# Calculated volume per atom, formation energy and density for a set of crystals that contain germanium

The following table summarizes calculated volume per atom, formation energy and density for 7 crystals that contain germanium. The calculations employed PBEsol as implemented in VASP. The mean atomic mass is not a computed quantity but follows directly from the chemical formula.

| crystal | structure | mean atomic mass (u) | volume per atom (Å³) | formation energy (eV/atom) | density (g/cm³) |
|---|---|---|---|---|---|
| NbSi3Ge2C2 | Amm2 | 43 | 15.606 | 0.28 | 4.608 |
| BaZrGe2O7 | Imma | 44 | 11.742 | -2.36 | 6.246 |
| CdCu2GeS4 | Aem2 | 55 | 19.436 | -0.42 | 4.703 |
| Co4SiGe3 | Pm | 60 | 12.335 | -0.36 | 8.106 |
| Si4Ge4Sn3Pb | P1 | 81 | 25.565 | 0.13 | 5.230 |
| SiGeSn2Se8 | Imm2 | 81 | 24.788 | -0.07 | 5.415 |
| GePb3C2 | P6_3mc | 120 | 22.409 | 1.20 | 8.871 |

- Crystals with a larger volume per atom tend to have a higher mean atomic mass.
- This tendency is not without exceptions. Although Si4Ge4Sn3Pb has the larger volume per atom (25.565 Å³ against 22.409 Å³ for GePb3C2), its mean atomic mass of 81 u is lower than that of GePb3C2, 120 u.
- Among the crystals considered, Si4Ge4Sn3Pb has the largest volume per atom (25.565 Å³), while BaZrGe2O7 has the smallest (11.742 Å³).